Films with (100) faces: computed mean nearest-neighbour distance and work function

The mean nearest-neighbour distance and work function of 16 films with (100) faces, calculated at the PBE level with GPAW, are listed in the table.

```json
[
  {"crystal": "CoNiGe2(100)", "crystal structure": "Pmn2_1", "film": "3.4 Å", "mean nearest-neighbour distance (Å)": 2.315, "work function (eV)": 4.491},
  {"crystal": "TiCoSi(100)", "crystal structure": "Pnma", "film": "12.2 Å", "mean nearest-neighbour distance (Å)": 2.357, "work function (eV)": 4.806},
  {"crystal": "RuSe2(100)", "crystal structure": "Pnnm", "film": "4.9 Å", "mean nearest-neighbour distance (Å)": 2.369, "work function (eV)": 4.835},
  {"crystal": "Rh2SiGe(100)", "crystal structure": "Pmn2_1", "film": "4.8 Å", "mean nearest-neighbour distance (Å)": 2.402, "work function (eV)": 4.765},
  {"crystal": "WP2(100)", "crystal structure": "C2/m", "film": "14.9 Å", "mean nearest-neighbour distance (Å)": 2.418, "work function (eV)": 4.644},
  {"crystal": "Al2GaCo3(100)", "crystal structure": "–", "film": "8 Å, Ga at the surface", "mean nearest-neighbour distance (Å)": 2.446, "work function (eV)": 4.424},
  {"crystal": "Fe2As(100)", "crystal structure": "P4/nmm", "film": "5.5 Å", "mean nearest-neighbour distance (Å)": 2.450, "work function (eV)": 4.533},
  {"crystal": "TiSi2(100)", "crystal structure": "Fddd", "film": "6.0 Å", "mean nearest-neighbour distance (Å)": 2.495, "work function (eV)": 3.987},
  {"crystal": "TaWSi2Ge2(100)", "crystal structure": "C2/m", "film": "4.1 Å", "mean nearest-neighbour distance (Å)": 2.568, "work function (eV)": 4.397},
  {"crystal": "TaAs(100)", "crystal structure": "I4_1md", "film": "8.7 Å", "mean nearest-neighbour distance (Å)": 2.582, "work function (eV)": 4.762},
  {"crystal": "Ta2W5Mo3(100)", "crystal structure": "–", "film": "8 Å, Ta at the surface", "mean nearest-neighbour distance (Å)": 2.673, "work function (eV)": 4.019},
  {"crystal": "ZrGe(100)", "crystal structure": "Pnma", "film": "10.6 Å", "mean nearest-neighbour distance (Å)": 2.687, "work function (eV)": 2.784},
  {"crystal": "Ta2Al3In3(100)", "crystal structure": "–", "film": "8 Å, In at the surface", "mean nearest-neighbour distance (Å)": 2.769, "work function (eV)": 4.233},
  {"crystal": "Al6InCd2(100)", "crystal structure": "–", "film": "9 Å, In at the surface", "mean nearest-neighbour distance (Å)": 2.815, "work function (eV)": 3.824},
  {"crystal": "Al3In(100)", "crystal structure": "I4/mmm", "film": "4.2 Å", "mean nearest-neighbour distance (Å)": 2.901, "work function (eV)": 4.302},
  {"crystal": "InBi(100)", "crystal structure": "P4/nmm", "film": "7.4 Å", "mean nearest-neighbour distance (Å)": 3.236, "work function (eV)": 3.986}
]
```

As a general tendency, crystals whose mean nearest-neighbour distance is larger have a smaller work function. An exception is provided by TaAs(100) and Al2GaCo3(100): TaAs(100) has the larger mean nearest-neighbour distance (2.582 Å against 2.446 Å), yet its work function is larger (4.762 eV against 4.424 eV).

A further exception was found for Rh2SiGe(100) and CoNiGe2(100). The larger mean nearest-neighbour distance was obtained for Rh2SiGe(100) (2.402 Å against 2.315 Å), yet its work function (4.765 eV) is larger than that of CoNiGe2(100) (4.491 eV). The upper end of the work function range is occupied by RuSe2(100) (4.835 eV) and the lower end by ZrGe(100) (2.784 eV).